The table below lists the substitution energy and distance to the site's neighbours of 18 lead-doped crystals, all calculated with r2SCAN+rVV10 in the unnamed plane-wave code.

| crystal | crystal structure | defect | substitution energy (eV) | mean distance to neighbours (Å) |
|---|---|---|---|---|
| WS2 | P6_3/mmc | Pb-doped, cell of 24 atoms | 6.9 | 2.6043 |
| GaCuSiO4 | Cc | Pb-doped, cell of 42 atoms | 0.4 | 2.3623 |
| GeSb4Te6S | P-3m1 | Pb-doped, cell of 36 atoms | -0.4 | 3.1830 |
| BaCu2O2 | I4_1/amd | Pb-doped, cell of 30 atoms | 1.1 | 2.4301 |
| CoSn2 | I4/mcm | Pb-doped, cell of 24 atoms | 0.6 | 3.1557 |
| SbI3 | R-3 | Pb-doped, −0.5% biaxial strain in the (0001) plane, cell of 32 atoms | -0.2 | 3.1649 |
| TaAs | I4_1md | Pb-doped, cell of 36 atoms | 3.5 | 2.7418 |
| Ga2Te5 | I4/m | Pb-doped, cell of 56 atoms | 1.1 | 2.9802 |
| Cu2ZnSnS4 | I-4 | Pb-doped, cell of 32 atoms | 1.9 | 2.7441 |
| Li2MgBi | P4/mmm | Pb-doped, cell of 32 atoms | 0.7 | 3.0779 |
| GaAgO2 | Pna2_1 | Pb-doped, cell of 32 atoms | 3.5 | 2.1598 |
| Ga3InS4 | P3m1 | Pb-doped, cell of 32 atoms | 2.0 | 2.6759 |
| InCd2AgS4 | I-42m | Pb-doped, cell of 40 atoms | 1.7 | 2.6657 |
| LaBiTeO2 | I4mm | Pb-doped, cell of 25 atoms | 0.2 | 2.5036 |
| GeO2 | P4_2/mnm | Pb-doped, cell of 24 atoms | 4.0 | 2.0831 |
| Sr4SnO6 | R-3c | Pb-doped, cell of 44 atoms | 2.8 | 2.1937 |
| Ba2In2O5 | Ima2 | Pb-doped, cell of 36 atoms | 2.4 | 2.2688 |
| As2Te3 | C2/m | Pb-doped, cell of 30 atoms | -0.2 | 3.1126 |

- The distance to the site's neighbours ranges from 2.0831 Å for Pb-doped GeO2 up to 3.1830 Å for Pb-doped GeSb4Te6S.
- Crystals with a larger distance to the site's neighbours mostly have a lower substitution energy, though not in every case.
- One exception is Pb-doped TaAs compared with Pb-doped GaCuSiO4: the distance to the site's neighbours of Pb-doped TaAs is larger (2.7418 Å against 2.3623 Å), but its substitution energy is higher, at 3.5 eV against 0.4 eV.
- For the 7 crystals that contain oxygen, the mean distance to the site's neighbours is 2.2859 Å. For all the others it is 2.9187 Å.

These are neutral defects, with energies given for atom exchange with the pure elements.